### Overview of the calculated ionisation energy and minimum direct gap of films with (110) faces

Listed below are the ionisation energy and minimum direct gap of 8 films with (110) faces, as calculated with revPBE using GPAW. The structures used here were obtained from a previous relaxation with PBE.

| crystal | crystal structure | film | ionisation energy (eV) | minimum direct gap (eV) |
|---|---|---|---|---|
| GaSb(110) | zinc blende | 13.2 Å | 4.272 | 0.65 |
| CuBr(110) | zinc blende | 6.1 Å | 4.606 | 1.75 |
| PbTe(110) | rock salt | 4.6 Å | 4.674 | 1.30 |
| AlCuTe2(110) | I-42d | 8.6 Å | 4.678 | 1.29 |
| CdTe(110) | zinc blende | 7.0 Å | 5.181 | 1.62 |
| GaCuS2(110) | I-42d | 7.6 Å | 5.241 | 1.39 |
| GaP(110) | zinc blende | 3.9 Å | 5.567 | 2.13 |
| CdSe(110) | zinc blende | 4.4 Å | 5.674 | 1.94 |

With 5.674 eV, CdSe(110) has the highest ionisation energy of all crystals in the table, whereas the ionisation energy of GaSb(110) is lowest, at 4.272 eV. The minimum direct gaps and ionisation energies in the table are broadly correlated: crystals with a larger minimum direct gap mostly show a higher ionisation energy. One deviation from the trend is found when CuBr(110) is compared with AlCuTe2(110): with a larger minimum direct gap (1.75 eV against 1.29 eV), CuBr(110) nevertheless has an ionisation energy that is lower (4.606 eV against 4.678 eV).